# The Debye temperature, elastic constant C13, longitudinal speed of sound and Young's modulus of crystals that contain gold

Here we turn to 12 crystals that contain gold. Their Debye temperature, elastic constant C13, longitudinal speed of sound and Young's modulus, as calculated with PBEsol in VASP 6.6.1, are listed in the table that follows.

\begin{tabular}{lrrrr}
\hline
crystal & elastic Debye temperature (K) & C13 (GPa) & longitudinal speed of sound (km/s) & Young's modulus (GPa) \\
\hline
Ti2CuAu (P4mm) & 360.45 & 126.4 & 5.0 & 182.98 \\
In2Ni3Au (P6/mmm) & 277.80 & 69.3 & 4.3 & 121.72 \\
SrAu2Si2 (I4/mmm) & 274.91 & 81.6 & 4.2 & 118.16 \\
AuRhSn2 (P-3m1) & 228.94 & 83.9 & 4.0 & 103.72 \\
BaAuBi (P6\_3/mmc) & 167.49 & 21.7 & 2.9 & 61.81 \\
Zn2AlAuTe4 (I-42m) & 204.13 & 44.2 & 3.6 & 58.00 \\
In3AuP2Te2 (P-4m2) & 197.41 & 48.7 & 3.7 & 54.36 \\
GaAuHg2Te4 (I-4) & 154.26 & 41.7 & 3.0 & 44.11 \\
NaAuTe (P6\_3/mmc) & 152.88 & 12.6 & 2.7 & 36.27 \\
Au3PS3 (R3c) & 120.63 & 31.1 & 2.4 & 22.34 \\
AgAuI2 (R3m) & 104.09 & 31.7 & 2.6 & 19.49 \\
InAuSb2 (P-4m2) & 99.61 & 49.6 & 2.9 & 18.19 \\
\hline
\end{tabular}

The table suggests that the Debye temperature generally follows the longitudinal speed of sound: crystals whose longitudinal speed of sound is higher mostly have a Debye temperature that is higher too. InAuSb2 is one case that doesn't fit. Its longitudinal speed of sound of 2.9 km/s is higher than the 2.4 km/s of Au3PS3. Its Debye temperature of 99.61 K is lower than the 120.63 K of Au3PS3. The longitudinal speed of sound is highest for Ti2CuAu, where it reaches 5.0 km/s, and lowest for Au3PS3, where it comes to 2.4 km/s.

Whether all of these crystals can be made is not something calculations of this kind reveal, and some exist only on paper.